Calculated values of volume per atom, elastic constant C13 and bulk modulus for 10 crystals that contain oxygen are collected in the table. All calculations used PET-OMat-S and were run in UPET.

| crystal | structure | volume per atom (Å³) | C13 (GPa) | bulk modulus (GPa) |
|---|---|---|---|---|
| InFeBi2O6 | R3 | 13.92 | 51.9 | 99.3 |
| Li3PdRu3O8 | R-3m | 10.38 | 63.8 | 100.8 |
| Li2MnZnO4 | P-6m2 | 10.57 | 64.6 | 101.4 |
| Ca2MgNiO6 | P4/mmm | 11.59 | 53.9 | 103.9 |
| Li2TaSbO6 | R3 | 10.74 | 97.3 | 140.6 |
| AlFe2BiO6 | R3 | 11.44 | 94.8 | 153.8 |
| HfNi2SnO6 | R3 | 11.52 | 99.3 | 160.0 |
| Ca2TiRuO6 | P4/mmm | 11.82 | 110.2 | 173.8 |
| Ru2O3 | R-3c | 10.71 | 193.7 | 218.3 |
| RuO2 | rutile | 10.62 | 189.4 | 258.0 |

Crystals with a higher bulk modulus tend to have a higher elastic constant C13 as well. One departure from this trend concerns Ca2MgNiO6 and Li3PdRu3O8. Although the bulk modulus of Ca2MgNiO6 is higher (103.9 GPa versus 100.8 GPa), its elastic constant C13 is lower (53.9 GPa versus 63.8 GPa).